Values of change in volume per atom and distance to the site's neighbours across point defects in crystals that contain niobium

The table lists the change in volume per atom and distance to the site's neighbours of 12 point defects in crystals that contain niobium, calculated with PET-OMat-S in UPET 0.3.1.

\begin{tabular}{lrrrr}
\hline
crystal & crystal structure & defect & change in volume (\%) & mean distance to neighbours (Å) \\
\hline
HfNbW2C3 & R3m & Zr-doped, cell of 28 atoms & 0.988 & 2.28 \\
TaNbCo4 & F-43m & Ni-doped, cell of 24 atoms & 0.137 & 2.38 \\
Ta5NbN6 & Pm & V-doped, cell of 24 atoms & -1.244 & 1.99 \\
TaNbCN & P-6 & 11.1\% P & 2.466 & 2.40 \\
LiNbO3 & R3c & Re-doped, cell of 40 atoms & -0.965 & 1.97 \\
NbAlPb2O6 & P4/mmm & 16.7\% F & 1.992 & 2.03 \\
Hf2TiNbC4 & C2/m & B-doped, cell of 32 atoms & 0.640 & 2.31 \\
Li2NbAgS4 & P-42m & 12.5\% Br & 1.044 & 2.82 \\
Ta2Nb4C3 & Cm & Zr-doped, cell of 27 atoms & 1.028 & 2.26 \\
Hf2NbVC4 & Pmmm & 25\% N & -0.918 & 2.23 \\
Ti2NbVN4 & Pmmm & 6.25\% H & -0.730 & 2.14 \\
K2TaNbO6 & P4mm & W-doped, cell of 40 atoms & -1.234 & 1.98 \\
\hline
\end{tabular}

In most cases, the change in volume per atom is larger where the distance to the site's neighbours is larger. Ni-doped TaNbCo4 departs from this trend: its distance to the site's neighbours of 2.38 Å exceeds the 2.03 Å of NbAlPb2O6 with 16.7% F, yet its change in volume per atom of 0.137 % is smaller than the 1.992 % of NbAlPb2O6 with 16.7% F. At the extremes of change in volume per atom lie TaNbCN with 11.1% P, with 2.466 %, and V-doped Ta5NbN6, with -1.244 %. Ni-doped TaNbCo4 and TaNbCN with 11.1% P have nearly the same distance to the site's neighbours (2.38 Å and 2.40 Å) but clearly different changes in volume per atom (0.137 % and 2.466 %).